### Volume per atom and density for crystals that contain rhodium

This table holds 20 crystals that contain rhodium. Its columns give the volume per atom and density. All values came from LDA calculations in VASP.

| crystal | volume per atom (Å³) | density (g/cm³) |
|---|---|---|
| Pt5Rh3 (I4/mmm) | 14.23 | 18.726 |
| TaRhW2 (P4/mmm) | 15.49 | 17.458 |
| RhW (WC type) | 14.27 | 16.689 |
| TaRhRu2 (P4/mmm) | 14.05 | 14.355 |
| Cu2RhIr (P3m1) | 12.57 | 13.942 |
| LiCdAu2Rh4 (Pmmm) | 14.61 | 13.139 |
| Rh3Ru7 (P-6m2) | 13.13 | 12.851 |
| Rh5Mo (P-62m) | 13.49 | 12.529 |
| InRh (CsCl type) | 15.87 | 11.388 |
| ZrRh3 (Cu3Au type) | 14.60 | 11.368 |
| CoRh (Fd-3m) | 11.90 | 11.294 |
| Al2RhIr (Heusler) | 13.05 | 11.102 |
| HfRhP (half-Heusler) | 16.78 | 10.306 |
| Al2RhIr (P3m1) | 14.12 | 10.260 |
| TaAl2Rh (P4/mmm) | 14.70 | 9.541 |
| CeRhAs (Pnma) | 18.83 | 9.345 |
| Al3RhRu2 (P4/mmm) | 12.94 | 8.254 |
| Al2CuRh (P4/mmm) | 12.75 | 7.179 |
| MgRh2O4 (spinel) | 10.80 | 6.459 |
| LaRhSi3 (I4mm) | 17.40 | 6.225 |

The highest density belonged to Pt5Rh3. It came to 18.726 g/cm³. The lowest belonged to LaRhSi3, at 6.225 g/cm³. In these crystals, the volume per atom did not follow the density in any clear way. Density was found as mass per atom over volume per atom. The mass was in u and the volume in Å³. The factor 1.6605 turned this into g/cm³.